For 7 films that contain tin, we calculated the band gap and surface energy with r2SCAN as implemented in VASP 6.6.1.

| crystal | crystal structure | film | band gap (eV) | surface energy (J/m²) |
|---|---|---|---|---|
| GeSn4Te4Se(11-20) | R3m | 8.7 Å | 0.85 | 0.214 |
| Ge3Sn2Te4Se(11-20) | R3m | 8.5 Å | 0.81 | 0.243 |
| SrAlSnH(11-20) | P3m1 | 6.7 Å | 0.25 | 0.826 |
| BeSnSb2(110) | I-42d | 6.4 Å | 0.00 | 0.694 |
| FeSn(10-11) | P6/mmm | 8.4 Å | 0.00 | 1.320 |
| CuAuSn(100) | I4/mmm | 6.1 Å | 0.00 | 0.851 |
| SnTe(110) | rock salt | 6.8 Å | 0.00 | 0.452 |

Across the table, the surface energy spans from 0.214 J/m² for GeSn4Te4Se(11-20) up to 1.320 J/m² for FeSn(10-11). A higher surface energy generally goes with a smaller band gap, although not in every case.

A departure from this pattern appears for SrAlSnH(11-20) and SnTe(110). The surface energy is higher for SrAlSnH(11-20) (0.826 J/m²) than for SnTe(110) (0.452 J/m²), yet the band gap is larger for SrAlSnH(11-20) (0.25 eV) than for SnTe(110) (0.00 eV). Averaged over the 3 crystals that contain tellurium, the surface energy is 0.303 J/m², against 0.923 J/m² for the rest.